Computed elastic constant C12, maximum zone-centre phonon frequency without LO shift, longitudinal speed of sound and elastic constant C13 for crystals of four elements

Here we collect elastic constant C12, maximum zone-centre phonon frequency without LO shift, longitudinal speed of sound and elastic constant C13 of 7 crystals of four elements, each value calculated with PET-OMat-S+D3(BJ) using UPET.

```
crystal             C12 (GPa)  max. phonon at Γ, no LO shift (cm⁻¹)  longitudinal speed of sound (km/s)  C13 (GPa)
ScAlIn2N4 (R3m)        131.76                                647.83                                 7.2       89.5
Al2GaSbP2 (P3m1)        41.09                                431.97                                 5.5       42.4
Mg6Te2Se3S (P3m1)       40.61                                380.62                                 4.3       33.1
GaIn5As5P (P3m1)        38.57                                314.73                                 4.2       31.6
InAgHg2Te4 (I-42m)      36.57                                162.24                                 2.9       36.1
MgZnCd2Te4 (P3m1)       34.35                                275.61                                 3.3       26.6
Zn2CdTe2Se (I-4m2)      23.40                                197.07                                 3.7       40.4
```

We see a general tendency for a higher longitudinal speed of sound to go with a higher maximum zone-centre phonon frequency without LO shift. Zn2CdTe2Se and MgZnCd2Te4 do not fit the tendency. With the higher longitudinal speed of sound (3.7 km/s against 3.3 km/s), Zn2CdTe2Se still has the lower maximum zone-centre phonon frequency without LO shift (197.07 cm⁻¹ against 275.61 cm⁻¹). ScAlIn2N4 has the highest maximum zone-centre phonon frequency without LO shift in the table, at 647.83 cm⁻¹, and InAgHg2Te4 the lowest, at 162.24 cm⁻¹.